For 10 crystals that contain magnesium we calculated minimum direct gaps with LDA, using GPAW 26.7.0, and collected the results in the table. Before these calculations, the structures were relaxed with PBE+D3(BJ). Mean atomic masses are listed for reference. They follow from the formula alone.

```
crystal     structure  minimum direct gap (eV)  mean atomic mass (u)
Mg2ZnCl6         C2/m                      4.5                    36
MgZnCl4          P2/m                      4.2                    39
MgI2O6             P3                      2.8                    42
MgSn3O4          P4mm                      1.8                    56
MgSnO2           Imma                      1.7                    44
MgZnSn2O4        P4mm                      1.5                    49
MgPbSeS         P-6m2                      1.5                    86
MgSn5O6          P4mm                      1.5                    59
MgCdSnO3         P4mm                      1.3                    51
MgCd2Sn3O6       P4mm                      0.9                    58
```

- In most pairs, the crystal with the higher mean atomic mass has the smaller minimum direct gap.
- An exception appears with MgSn3O4 (mean atomic mass 56 u, minimum direct gap 1.8 eV) and MgZnSn2O4 (mean atomic mass 49 u, minimum direct gap 1.5 eV): the crystal with the higher mean atomic mass, MgSn3O4, has the larger minimum direct gap.
- Mg2ZnCl6 tops the table in minimum direct gap with 4.5 eV, while MgCd2Sn3O6 comes last with 0.9 eV.

Whether all of these crystals can be made is not something these calculations tell us, and some are known only on paper.